### Computed density of states near the Fermi level and Young's modulus across crystals with the cubic Laves structure

Table of density of states near the Fermi level and Young's modulus, calculated with r2SCAN in the unnamed code, covering 16 crystals with the cubic Laves structure.

| crystal | DOS within 0.2 eV of the Fermi level (states/eV per atom) | Young's modulus (GPa) |
|---|---|---|
| V2Mo | 0.56 | 216.9 |
| ThOs2 | 0.81 | 79.5 |
| ThPt2 | 0.77 | 191.2 |
| ErAl2 | 0.95 | 163.3 |
| LaRh2 | 0.46 | 131.0 |
| ScIr2 | 0.60 | 279.6 |
| LuAl2 | 0.54 | 173.7 |
| HfNi2 | 0.56 | 243.4 |
| TaNb2 | 0.71 | 162.2 |
| ThIr2 | 0.91 | 215.6 |
| YZn2 | 0.58 | 111.5 |
| LaMg2 | 0.79 | 54.1 |
| CaAl2 | 0.42 | 111.6 |
| LaAl2 | 0.57 | 119.8 |
| ZrCo2 | 1.21 | 247.8 |
| V2W | 0.50 | 265.9 |

The Young's modulus does not follow the density of states near the Fermi level in any obvious way across these crystals. Although HfNi2 and LaAl2 are close in density of states near the Fermi level, at 0.56 states/eV per atom and 0.57 states/eV per atom, their Young's moduli of 243.4 GPa and 119.8 GPa are well apart.